**Formation energy and density of states near the Fermi level computed for crystals of space group Pmm2**

This file covers 8 crystals of space group Pmm2. Their formation energy and density of states near the Fermi level are results of calculations with PBEsol in VASP, not measured values. Unlike the other columns, the mean atomic mass is obtained from the formula alone.

\begin{tabular}{lrrr}
\hline
crystal & formation energy (eV/atom) & DOS within 0.2 eV of the Fermi level (states/eV per atom) & mean atomic mass (u) \\
\hline
ZrNbSn2O6 & -2.2623 & 0.2 & 51.75 \\
ZrNbGe2O6 & -2.1229 & 0.2 & 42.54 \\
ZrNbPb2O6 & -2.3092 & 0.3 & 69.45 \\
HfNb3N4 & -1.4951 & 0.4 & 64.15 \\
Hf2TaMoSi4 & -0.3866 & 0.4 & 93.28 \\
NbWSiC & -0.1066 & 0.4 & 79.21 \\
WMo & -0.0056 & 0.5 & 139.90 \\
Zr3Ag3Au2 & -0.1750 & 0.6 & 123.90 \\
\hline
\end{tabular}

The mean density of states near the Fermi level is 0.2 states/eV per atom for the 3 crystals that contain oxygen and 0.5 states/eV per atom for the rest of the table. Crystals with a higher mean atomic mass tend to have a higher density of states near the Fermi level as well, although the relation is not strict. One case that departs from this is ZrNbPb2O6, whose mean atomic mass of 69.45 u exceeds the 64.15 u of HfNb3N4, while its density of states near the Fermi level of 0.3 states/eV per atom is lower than the 0.4 states/eV per atom of HfNb3N4.